**Crystals that contain lithium: maximum zone-centre phonon frequency without LO shift, minimum optical phonon frequency, band gap and volume per atom**

The 20 crystals that contain lithium in the table below were treated with PBE+D3(BJ) in VASP, and their calculated maximum zone-centre phonon frequency without LO shift, minimum optical phonon frequency, band gap and volume per atom are listed.

```
crystal       structure  max. phonon at Γ, no LO shift (cm⁻¹)  min. optical phonon at Γ (cm⁻¹)  band gap (eV)  volume per atom (Å³)
LiHO             P4/nmm                                3781.3                              289            4.4                  8.32
LiH2N           P-42_1m                                3313.9                              243            4.0                  6.97
LiH2N               I-4                                3424.3                              126            3.6                  7.44
LiH2N              Fddd                                3417.8                              -86            3.6                  7.38
LiH2N          P4_2/ncm                                3316.6                              137            3.5                  6.96
KLiH2O2              C2                                3712.3                             -171            3.4                 12.52
LiH2N              Pccn                                3357.6                              105            3.3                  7.09
LiBiCl4            C2/m                                 267.4                               65            2.8                 25.60
LiAlBr4            Cmmm                                 356.3                              -56            2.4                 24.53
LiGaNCl             R3m                                 554.8                               35            2.3                 13.18
LiCuBr2           P-4m2                                 341.2                               76            1.8                 21.88
LiIO4            I4_1/a                                 784.2                               61            1.6                 12.35
LiSbO2             P4mm                                 530.5                              251            1.3                 13.86
LiInNCl             R3m                                 470.3                               43            1.1                 15.41
LiNbSb2O6          P4mm                                 783.2                             -118            0.6                 14.42
LiInSn     half-Heusler                                 222.9                              154            0.0                 24.98
LiGaSe2           P-6m2                                 358.9                              -32            0.0                 23.97
LiTlSO           P4/nmm                                 501.2                              -97            0.0                 15.83
NaLiNbSe2          P3m1                                 279.6                               83            0.0                 20.76
Li2AuSb           F-43m                                 322.5                              101            0.0                 16.92
```

Crystals with a larger volume per atom generally have a lower maximum zone-centre phonon frequency without LO shift. The comparison of LiHO with LiH2N (P4_2/ncm) runs counter to this trend. Although LiHO has the larger volume per atom of the two (8.32 Å³ against 6.96 Å³), its maximum zone-centre phonon frequency without LO shift is higher (3781.3 cm⁻¹ against 3316.6 cm⁻¹). With volumes per atom of 12.52 Å³ and 12.35 Å³, KLiH2O2 and LiIO4 are nearly matched, but the maximum zone-centre phonon frequency without LO shift of KLiH2O2 is 3712.3 cm⁻¹ and that of LiIO4 is 784.2 cm⁻¹. The largest volume per atom in the table is that of LiBiCl4 (25.60 Å³), and the smallest is that of LiH2N (P4_2/ncm) (6.96 Å³). The 7 crystals that contain hydrogen have a mean volume per atom of 8.10 Å³, compared with 18.75 Å³ for the remainder. A negative frequency in this table should be read as an imaginary one, and any such mode indicates that the structure is unstable in the form considered. Whether all of these crystals can be prepared is not something the present calculations can decide, and several exist only on paper.